For 7 crystals of space group P6/mmm, density of states near the Fermi level, mean nearest-neighbour distance and Fermi velocity were calculated with revTPSS using VASP. The results are listed below. The mean atomic mass is not a calculated result. It follows from the formula.

| crystal | DOS within 0.2 eV of the Fermi level (states/eV per atom) | mean nearest-neighbour distance (Å) | mean atomic mass (u) | mean Fermi velocity (×10⁵ m/s) |
|---|---|---|---|---|
| SrGa2 | 0.44 | 2.80 | 76 | 5.464 |
| LaGa2 | 0.53 | 2.75 | 93 | 4.793 |
| YGa2 | 0.41 | 2.65 | 76 | 6.508 |
| ScGa2 | 0.37 | 2.62 | 61 | 5.862 |
| YSi2 | 0.60 | 2.59 | 48 | 6.833 |
| ScB2 | 0.30 | 2.05 | 22 | 6.218 |
| MoB2 | 0.49 | 1.96 | 39 | 6.465 |

Mean nearest-neighbour distance is largest for SrGa2 (2.80 Å) and smallest for MoB2 (1.96 Å). The table shows a tendency for mean nearest-neighbour distance to be larger where mean atomic mass is higher.

LaGa2 and SrGa2 do not fit this pattern. Mean atomic mass is higher for LaGa2 (93 u against 76 u), while its mean nearest-neighbour distance is smaller (2.75 Å against 2.80 Å). In the series ScGa2 2.62 Å, YGa2 2.65 Å, LaGa2 2.75 Å, only one element changes, and mean nearest-neighbour distance increases at every step.